Using PBE+D3(BJ) within VASP, we calculated the mean nearest-neighbour distance and layer spacing of 9 sheets that contain arsenic. The results are collected in the table.

| crystal | form | mean nearest-neighbour distance (Å) | layer spacing (Å) |
|---|---|---|---|
| BiAsTe2Se | 2 layers | 2.9146 | 9.7020 |
| Sb4AsTe4Br | 2 layers | 2.9122 | 10.0145 |
| As2Te3 | 3 layers | 2.7442 | 7.0159 |
| AgBiAsCl | 4 layers | 2.7237 | 7.1776 |
| ScAsTeSe2 | 2 layers | 2.7166 | 9.4345 |
| Cd2AsBr | 3 layers | 2.6454 | 7.1383 |
| TaAsCl | 2 layers | 2.5881 | 6.9644 |
| IrAsI | 3 layers | 2.5589 | 5.3495 |
| RhAsI | 2 layers | 2.5502 | 5.3737 |

Of all entries, Sb4AsTe4Br shows the largest layer spacing, 10.0145 Å, whereas the layer spacing of IrAsI, 5.3495 Å, is the smallest. The mean nearest-neighbour distance generally follows the layer spacing, being larger in crystals whose layer spacing is larger. This tendency is not without exceptions. Although ScAsTeSe2 has the larger layer spacing (9.4345 Å against 7.0159 Å for As2Te3), its mean nearest-neighbour distance of 2.7166 Å is smaller than that of As2Te3, 2.7442 Å. Separating the 4 crystals that contain tellurium from the rest gives mean layer spacing values of 9.0417 Å and 6.4007 Å, respectively.